Work function and density of states near the Fermi level, films that contain tantalum

The table lists work function and density of states near the Fermi level for 7 films that contain tantalum, calculated with WC in SIESTA 5.4.2. Structures were relaxed beforehand with PBEsol.

```
crystal,crystal structure,film,work function (eV),DOS within 0.2 eV of the Fermi level (states/eV per atom)
TaNb3S8(100),Cmmm,8.5 Å,5.2,0.70
TaCo3(111),Cu3Au type,4.1 Å,4.6,1.85
HfTa2C3(10-10),P-3m1,11.0 Å,4.2,0.28
HfTa2Si6(001),C222,6.6 Å,4.0,0.93
TaNbC2(11-20),R-3m,4.7 Å,4.0,0.58
Ta2C(001),Pbcn,5.4 Å,3.4,0.84
TaVH(010),Cm,4.8 Å,3.2,0.99
```

Of all entries, TaCo3(111) has the highest density of states near the Fermi level, 1.85 states/eV per atom, and HfTa2C3(10-10) the lowest density of states near the Fermi level, 0.28 states/eV per atom. Sorting by density of states near the Fermi level gives no clear trend in work function. Crystals that contain carbon (3 of them) average 0.57 states/eV per atom in density of states near the Fermi level. The others average 1.12 states/eV per atom.